**Results for films that contain carbon: electron affinity and band gap**

This table gives calculated values of the electron affinity and band gap for 7 films that contain carbon. The calculations used PBEsol and were carried out in SIESTA 5.4.2. The calculations rest on crystal structures obtained beforehand by relaxation with r2SCAN.

| crystal | crystal structure | film | electron affinity (eV) | band gap (eV) |
|---|---|---|---|---|
| CO2(100) | P4_12_12 | 8.1 Å | 3.6 | 4.690 |
| BaMgC2O6(11-20) | R-3m | 7.5 Å | 2.2 | 3.858 |
| SiC(110) | zinc blende | 6.2 Å, H-capped | 2.8 | 2.393 |
| SnC(110) | zinc blende | 7.1 Å, H-capped | 2.4 | 2.148 |
| Al2CO(11-20) | P-6m2 | 5.2 Å | 3.0 | 1.834 |
| LaBC(100) | I4mm | 8.0 Å | 1.2 | 0.583 |
| Si3C(11-20) | P3m1 | 8.4 Å | 4.4 | 0.207 |

The electron affinity ranges from 1.2 eV for LaBC(100) to 4.4 eV for Si3C(11-20). In the present set, the band gap offers no clear indication of the electron affinity.